# Volume per atom and formation energy in a set of crystals that contain silicon

For 13 crystals that contain silicon, the volume per atom and formation energy given below were calculated with HSE06 using the unnamed plane-wave code.

| crystal | structure | volume per atom (Å³) | formation energy (eV/atom) |
|---|---|---|---|
| Ti6Si2Ge | P-62m | 15.7 | −0.717 |
| NbV2Si6 | C222 | 13.1 | −0.539 |
| Cd2SiSnP4 | I-4 | 23.3 | −0.219 |
| TiWSi4 | F222 | 13.6 | −0.452 |
| PdPt3Si8 | C2/m | 15.7 | −0.444 |
| NiPdSi2 | Pmc2_1 | 13.2 | −0.578 |
| Ru8SiGe7 | R3 | 13.9 | −0.504 |
| Re3Si | Pm-3n | 14.0 | 0.218 |
| TiMoSi | Fmmm | 14.6 | −0.577 |
| W4Si7Ge | Imm2 | 13.6 | −0.308 |
| Ir3SiO8 | Immm | 9.8 | −1.185 |
| Lu2AlSi2 | Immm | 19.1 | −0.742 |
| TiMoSiC3 | P3m1 | 11.9 | 0.122 |

No clear link between formation energy and volume per atom can be seen in these values.